VASP calculations with PBEsol supplied the work function and maximum atomic spin moment of the 10 films that contain nickel tabulated below.

```
crystal          crystal structure                    film  work function (eV)  max. spin moment of an atom (μB)
MnFeNi2(110)                  Pmmm                   8.1 Å                 4.8                             3.448
NiCu(11-20)                WC type                   7.4 Å                 4.6                             0.495
FeNi2Pt2(10-11)               R-3m                   9.1 Å                 5.2                             2.803
CrNi3(100)                  I4/mmm                   5.2 Å                 4.8                             2.793
CoNiPt2(110)                  Pmmm                   6.4 Å                 5.4                             2.003
CoNi4(001)                    C2/m                  10.5 Å                 4.7                             1.683
Ni2AuPt(110)                     –  8 Å, Au at the surface                 5.3                             0.678
Ni2Ag3(100)                   C2/m                   7.6 Å                 4.6                             0.294
Fe3Ni5Cu2(110)                   –  9 Å, Cu at the surface                 4.8                             2.661
MnFeCoNi(110)                 Pmm2                   4.0 Å                 4.6                             3.592
```

The 3 crystals that contain platinum have a mean work function of 5.3 eV. The others average 4.7 eV. In this set, the maximum atomic spin moment does not follow the work function in any recognizable way.